The values below are calculated with LDA in FLEUR MaX-R8.1 and cover the effective electron mass and band gap of 8 crystals that contain tellurium. The calculations start from structures relaxed with rVV10. The mean atomic mass follows from the formula alone and is not a result of the calculations.

\begin{tabular}{lrrr}
\hline
crystal & electron mass (mₑ) & mean atomic mass (u) & band gap (eV) \\
\hline
WTe2 (P6\_3/mmc) & 0.5 & 146.35 & 0.79 \\
WMoTe4 (P-6m2) & 0.5 & 131.70 & 0.74 \\
Sc2Ge2Te5 (P-3m1) & 0.5 & 97.02 & 0.69 \\
MoTeSe (P6\_3mc) & 0.6 & 100.84 & 0.64 \\
GeBi2Te4 (R-3m) & 0.1 & 143.00 & 0.49 \\
Sc4GeTe7 (P-3m1) & 0.7 & 95.47 & 0.46 \\
GeSnTeSe (R3m) & 0.3 & 99.48 & 0.45 \\
PbAs2Te2O2 (R-3m) & 0.1 & 92.03 & 0.43 \\
\hline
\end{tabular}

The largest band gap belongs to WTe2, with 0.79 eV. At the other end, the band gap of PbAs2Te2O2 is smallest, with 0.43 eV. The band gap and the mean atomic mass follow a common tendency, with a larger band gap generally going with a higher mean atomic mass. Sc2Ge2Te5 departs from this trend: its band gap is larger than that of GeBi2Te4 (0.69 eV against 0.49 eV), yet its mean atomic mass is lower (97.02 u against 143.00 u). Averaged over the 4 crystals that contain germanium, the band gap is 0.52 eV, compared with 0.65 eV for the rest.